Table of formation energy, density and volume per atom for crystals of space group P-6m2 that contain oxygen

Using SevenNet with SevenNet-0+D3(BJ), I obtained formation energy, density and volume per atom for 14 crystals of space group P-6m2 that contain oxygen. These are listed in the table.

```
crystal,formation energy (eV/atom),density (g/cm³),volume per atom (Å³)
Y2Te2O,-1.9653,5.518,27.027
HfSiO4,-3.0710,3.224,23.224
La4P2O3,-2.4844,5.711,21.504
TiSiO4,-2.8951,1.864,20.781
SiGeO4,-2.1753,2.397,19.017
Lu4P2O3,-2.5031,8.918,16.754
CsCdCO3F,-1.7521,4.835,15.912
LiBiO2,-1.4634,6.653,15.469
RbCdCO3F,-1.8014,4.428,14.835
KCdCO3F,-1.8266,3.857,14.178
SiCO4,-1.7217,2.122,13.578
NaCdCO3F,-1.7419,3.807,13.362
CdAgHCO3,-0.6879,5.317,12.551
Ga2CuAgO4,-1.3405,6.675,11.657
```

Crystals with a higher formation energy mostly have a smaller volume per atom. This does not hold for Y2Te2O and TiSiO4. Although Y2Te2O has the higher formation energy (-1.9653 eV/atom against -2.8951 eV/atom), its volume per atom of 27.027 Å³ is larger than that of TiSiO4, 20.781 Å³. I also find the tendency broken by CsCdCO3F and KCdCO3F. The formation energy of CsCdCO3F is higher, -1.7521 eV/atom compared with -1.8266 eV/atom, but its volume per atom of 15.912 Å³ is larger than the 14.178 Å³ of KCdCO3F. For the series NaCdCO3F -1.7419 eV/atom, KCdCO3F -1.8266 eV/atom, RbCdCO3F -1.8014 eV/atom, CsCdCO3F -1.7521 eV/atom, in which one element moves down its group, I find that the formation energy goes up at some steps and down at others.